## Computed band gaps across a set of crystals of three elements

This table reports the band gaps of 11 crystals of three elements, calculated with G0W0@PBE using ABINIT 10.8.3. Before these calculations, the structures had been relaxed with PBE+D3(BJ). Unlike the other columns, the mean atomic mass comes from the formula alone, not from the calculations.

| crystal | structure | band gap (eV) | mean atomic mass (u) |
|---|---|---|---|
| Mo2Se3S | P3m1 | 1.0 | 77 |
| WTeS | P6_3mc | 0.8 | 114 |
| Cd3SeS2 | C2 | 1.2 | 80 |
| SiPbP2 | P3m1 | 0.6 | 74 |
| Na3HI2 | P4/mmm | 5.7 | 54 |
| InAuBr4 | C2/m | 1.6 | 105 |
| Pb2I3Br | P3m1 | 3.1 | 146 |
| MoSnS4 | P-6m2 | 0.5 | 57 |
| HfAsI | P3m1 | 1.7 | 127 |
| LiAsO2 | P4mm | 2.1 | 28 |
| Cs3HI2 | P4/mmm | 4.9 | 109 |

- Of all entries, MoSnS4 has the smallest band gap at 0.5 eV, whereas Na3HI2 reaches 5.7 eV, the largest band gap listed.
- Within this set, the mean atomic mass does not follow the band gap in any obvious way.
- The 4 crystals that contain iodine have a mean band gap of 3.9 eV, compared with 1.1 eV for the rest.